## Crystals that contain tellurium: band gaps

The table lists the band gaps of 13 crystals that contain tellurium, calculated with optB88-vdW in CP2K 2026.2. All calculations start from structures relaxed with r2SCAN. Unlike the other columns, the mean atomic mass needs no calculation and follows from the formula.

```
crystal             band gap (eV)  mean atomic mass (u)
SrTe2C2N2 (C2/c)             2.34                 56.41
Mg3ZnTe2Se2 (Cmmm)           0.00                 68.93
Mg6Zn2Te7Se (Imm2)           0.41                 78.05
Mg3ZnTe4 (Cmmm)              0.30                 81.09
Zn4CdTe4Se (R3m)             0.28                 96.33
ZnTe (R3m)                   1.15                 96.49
CuBiTeO (P4/nmm)             0.00                104.03
Al2GaIn5Te8 (C2)             0.32                107.41
ZnCdTe2 (P3m1)               0.64                108.25
ZnPb2Te2Se (P3m1)            0.43                135.66
Pb2TeS (R-3m)                0.58                143.51
W5Te8 (C2/m)                 0.00                149.23
Pt5Te4 (P2_1/c)              0.00                165.09
```

In this set, the band gap does not follow the mean atomic mass in any clear way.